Computed density, volume per atom and formation energy of crystals that contain selenium

Here are 15 crystals that contain selenium with their density, volume per atom and formation energy, calculated with PBEsol using the unnamed code. Only the mean atomic mass is not a result of the calculations, since it follows from the formula.

```json
[
  {"crystal": "Mg2CdSe3", "structure": "Cc", "density (g/cm³)": 4.11, "volume per atom (Å³)": 26.8, "mean atomic mass (u)": 66.3, "formation energy (eV/atom)": -0.997},
  {"crystal": "SrSnSe3", "structure": "P6_3/mmc", "density (g/cm³)": 5.40, "volume per atom (Å³)": 27.3, "mean atomic mass (u)": 88.6, "formation energy (eV/atom)": -0.814},
  {"crystal": "Na2Ag2Sb4Se7S", "structure": "Cm", "density (g/cm³)": 5.87, "volume per atom (Å³)": 23.6, "mean atomic mass (u)": 83.4, "formation energy (eV/atom)": -0.393},
  {"crystal": "In5CuSe8", "structure": "F-43m", "density (g/cm³)": 6.01, "volume per atom (Å³)": 25.1, "mean atomic mass (u)": 90.7, "formation energy (eV/atom)": -0.462},
  {"crystal": "Ge2BiSbSe5", "structure": "Cm", "density (g/cm³)": 6.18, "volume per atom (Å³)": 26.0, "mean atomic mass (u)": 96.8, "formation energy (eV/atom)": -0.241},
  {"crystal": "ZnCd2Se3", "structure": "I2_12_12_1", "density (g/cm³)": 6.29, "volume per atom (Å³)": 23.2, "mean atomic mass (u)": 87.9, "formation energy (eV/atom)": -0.489},
  {"crystal": "Zn2CdHgTe2Se2", "structure": "Pm", "density (g/cm³)": 6.33, "volume per atom (Å³)": 28.1, "mean atomic mass (u)": 107.1, "formation energy (eV/atom)": -0.412},
  {"crystal": "MgPb2Se2S", "structure": "Cmc2_1", "density (g/cm³)": 6.59, "volume per atom (Å³)": 26.4, "mean atomic mass (u)": 104.8, "formation energy (eV/atom)": -0.753},
  {"crystal": "Cd3Ni3Se4", "structure": "Pm", "density (g/cm³)": 7.11, "volume per atom (Å³)": 19.4, "mean atomic mass (u)": 82.9, "formation energy (eV/atom)": -0.210},
  {"crystal": "HgSn3Se4", "structure": "R-3m", "density (g/cm³)": 7.13, "volume per atom (Å³)": 25.4, "mean atomic mass (u)": 109.1, "formation energy (eV/atom)": -0.358},
  {"crystal": "Bi2SeCl2O", "structure": "P-4m2", "density (g/cm³)": 7.18, "volume per atom (Å³)": 22.5, "mean atomic mass (u)": 97.3, "formation energy (eV/atom)": -0.669},
  {"crystal": "Cd2Pb2Te3Se", "structure": "Pmmm", "density (g/cm³)": 7.88, "volume per atom (Å³)": 29.0, "mean atomic mass (u)": 137.6, "formation energy (eV/atom)": -0.326},
  {"crystal": "Tl4SeS3", "structure": "Fmm2", "density (g/cm³)": 7.95, "volume per atom (Å³)": 25.9, "mean atomic mass (u)": 124.1, "formation energy (eV/atom)": -0.227},
  {"crystal": "Pb2SeS", "structure": "P4mm", "density (g/cm³)": 8.05, "volume per atom (Å³)": 27.1, "mean atomic mass (u)": 131.4, "formation energy (eV/atom)": -0.540},
  {"crystal": "Pt2TeSe2S", "structure": "Cm", "density (g/cm³)": 9.52, "volume per atom (Å³)": 20.6, "mean atomic mass (u)": 118.0, "formation energy (eV/atom)": -0.388}
]
```

In terms of density, the range runs from 4.11 g/cm³ for Mg2CdSe3 up to 9.52 g/cm³ for Pt2TeSe2S. On the whole, the mean atomic mass rises with the density in this table.

Compare Cd3Ni3Se4 with In5CuSe8. The density of Cd3Ni3Se4 is higher (7.11 g/cm³ against 6.01 g/cm³), and still its mean atomic mass of 82.9 u is lower than that of In5CuSe8, which is 90.7 u. The lower density of In5CuSe8 comes entirely from the space its atoms occupy. Each takes 25.1 Å³ on average, while those of Cd3Ni3Se4 take 19.4 Å³, and this difference outweighs the heavier atoms of In5CuSe8. On average, the density is 7.91 g/cm³ for the 3 crystals that contain tellurium and 6.49 g/cm³ for the others.